Computed data for point defects in crystals that contain selenium: maximum shift of a host atom, outward shift of the neighbours and defect formation energy

We calculated the maximum shift of a host atom, outward shift of the neighbours and defect formation energy of 13 point defects in crystals that contain selenium with PBE in Quantum ESPRESSO. The table collects the results.

\begin{tabular}{lrrrrr}
\hline
crystal & crystal structure & defect & max. shift of a host atom (Å) & mean outward shift of neighbours (Å) & defect formation energy (eV) \\
\hline
PtTeSe & P3m1 & Te-on-Pt antisite, cell of 27 atoms & 0.37 & 0.238 & 1.656 \\
Mg2BeSeS2 & P3m1 & Be vacancy, cell of 23 atoms & 0.36 & 0.237 & 3.639 \\
CuBiSeO & P4/nmm & Bi-on-Cu antisite, cell of 32 atoms & 0.31 & 0.220 & 2.608 \\
Cr2TeSe & P-3m1 & Te-on-Se antisite, cell of 32 atoms & 0.10 & 0.095 & 0.532 \\
Cd2SeS & R-3m & Se-on-S antisite, cell of 28 atoms & 0.07 & 0.066 & 0.073 \\
Cd3Te2Se & P6\_3mc & Se vacancy, cell of 35 atoms & 0.87 & 0.039 & 2.391 \\
LaPd3Se4 & Pm-3n & Pd vacancy, cell of 31 atoms & 0.10 & 0.026 & 0.509 \\
MoTeSe & – & Te-on-Se antisite, sheet, cell of 36 atoms & 0.09 & 0.025 & 0.561 \\
Bi2SeO2 & I4/mmm & Bi-on-Se antisite, cell of 25 atoms & 0.03 & 0.009 & 2.528 \\
Zn4Te2SeS & Amm2 & Se vacancy, cell of 31 atoms & 0.82 & -0.017 & 2.988 \\
Pb4Te2SeS & C2/m & S-on-Se antisite, cell of 32 atoms & 0.07 & -0.062 & 0.075 \\
Cd2TeSe & R3m & Cd vacancy (next to 1 Se and 3 Te), cell of 31 atoms & 0.26 & -0.244 & 2.454 \\
ZnSe & wurtzite & Se vacancy, cell of 35 atoms & 0.62 & -0.248 & 3.493 \\
\hline
\end{tabular}

The outward shift of the neighbours is largest for the Te-on-Pt antisite in PtTeSe (0.238 Å) and smallest for the Se vacancy in ZnSe (-0.248 Å). Across the table, the maximum shift of a host atom gives no clear indication of the outward shift of the neighbours.

Energies are reported for neutral defects, taking the pure elements as the source and sink of atoms.